# Outward shift of the neighbours, maximum shift of a host atom and defect formation energy for a set of phosphorus vacancies

Each row gives outward shift of the neighbours, maximum shift of a host atom and defect formation energy for one of 10 phosphorus vacancies. The values come from PBEsol calculations in the unnamed code.

| crystal | crystal structure | defect | mean outward shift of neighbours (Å) | max. shift of a host atom (Å) | defect formation energy (eV) |
|---|---|---|---|---|---|
| HgP4 | P2_1/c | P vacancy (next to 2 P), cell of 39 atoms | -0.25 | 0.81 | 1.1 |
| Cd2Sn2Sb3P | C2 | P vacancy, cell of 31 atoms | -0.45 | 0.67 | 1.3 |
| ZnSnAsP | Cc | P vacancy, cell of 31 atoms | 0.04 | 0.48 | 1.6 |
| Ga3In4AsP6 | Cm | P vacancy (site 2 of 6), cell of 27 atoms | -0.19 | 0.47 | 2.8 |
| Al2In3P5 | Imm2 | P vacancy (site 1 of 3), cell of 29 atoms | -0.22 | 0.49 | 2.9 |
| FePI | Pmn2_1 | P vacancy, cell of 23 atoms | 0.19 | 0.29 | 2.9 |
| Nb3P2C | R32 | P vacancy, cell of 23 atoms | -0.02 | 0.05 | 3.2 |
| Ga3In2P3S3 | Pmm2 | P vacancy (next to 4 Ga), cell of 32 atoms | -0.25 | 0.56 | 3.3 |
| RuP4 | P-1 | P vacancy (site 1 of 6), cell of 29 atoms | -0.02 | 0.19 | 3.5 |
| Co2P | I4/mmm | P vacancy, +1.5% biaxial strain in the (001) plane, cell of 23 atoms | -0.06 | 0.06 | 4.5 |

The maximum shift of a host atom and the defect formation energy tend to move in opposite directions in this table. The P vacancy in Ga3In2P3S3 and the P vacancy in Ga3In4AsP6 go against this tendency. The P vacancy in Ga3In2P3S3 has the larger maximum shift of a host atom of the two (0.56 Å against 0.47 Å). Yet its defect formation energy is higher: 3.3 eV against 2.8 eV. The P vacancy in Co2P has the highest defect formation energy in the table, at 4.5 eV. The P vacancy in HgP4 has the lowest, at 1.1 eV. Only neutral defects are considered. The reference for exchanged atoms is the pure elements.